Calculated density of states near the Fermi level and net spin moment per atom of films that contain manganese

The density of states near the Fermi level and net spin moment per atom of 14 films that contain manganese follow, all computed in VASP 6.6.1 with r2SCAN. All structures were relaxed with PBEsol before these calculations.

\begin{tabular}{lrrrr}
\hline
crystal & crystal structure & film & DOS within 0.2 eV of the Fermi level (states/eV per atom) & net moment per atom (μB) \\
\hline
MnFeNiPd(110) & P4mm & 7.6 Å & 0.55 & 2.0 \\
MnAl2FeGe2(100) & – & 8 Å, Fe at the surface & 0.46 & 0.8 \\
Mn2Fe5Si7(110) & – & 14 Å, Mn at the surface & 0.20 & 0.4 \\
Mn3Ge(0001) & P6\_3/mmc & 6.2 Å & 0.85 & 2.2 \\
MnFeNi(110) & Pmmm & 6.0 Å & 0.90 & 2.3 \\
Mn3Ga(10-10) & – & 9 Å, Ga at the surface & 0.79 & 1.9 \\
MnFe(110) & CsCl type & 5.9 Å & 0.94 & 2.4 \\
MnAl2Cu(110) & P4/mmm & 4.0 Å & 0.50 & 0.9 \\
MgMn2ZnGe2(100) & – & 8 Å, Zn at the surface & 0.57 & 1.1 \\
LaMn2Si2(101) & I4/mmm & 3.7 Å & 0.80 & 1.5 \\
MnFeCo(100) & I4mm & 5.6 Å & 0.71 & 2.8 \\
HfMnAu(001) & – & 12 Å, Mn at the surface & 0.50 & 1.6 \\
MnGaCo2(110) & Heusler & 4.0 Å & 0.82 & 1.7 \\
MnPdGe(10-10) & P-62m & 16.3 Å & 0.36 & 1.2 \\
\hline
\end{tabular}

Crystals with a higher density of states near the Fermi level tend to have a larger net spin moment per atom as well. Not every pair follows the rule. The density of states near the Fermi level of LaMn2Si2(101) is higher than that of MnFeNiPd(110), 0.80 states/eV per atom against 0.55 states/eV per atom, yet its net spin moment per atom, 1.5 μB, is smaller than that of MnFeNiPd(110), 2.0 μB. Compare also Mn3Ge(0001) with MnFeCo(100): the higher density of states near the Fermi level belongs to Mn3Ge(0001) at 0.85 states/eV per atom, against 0.71 states/eV per atom for MnFeCo(100), yet Mn3Ge(0001) has the smaller net spin moment per atom, 2.2 μB against 2.8 μB. The net spin moment per atom ranges from 0.4 μB for Mn2Fe5Si7(110) to 2.8 μB for MnFeCo(100).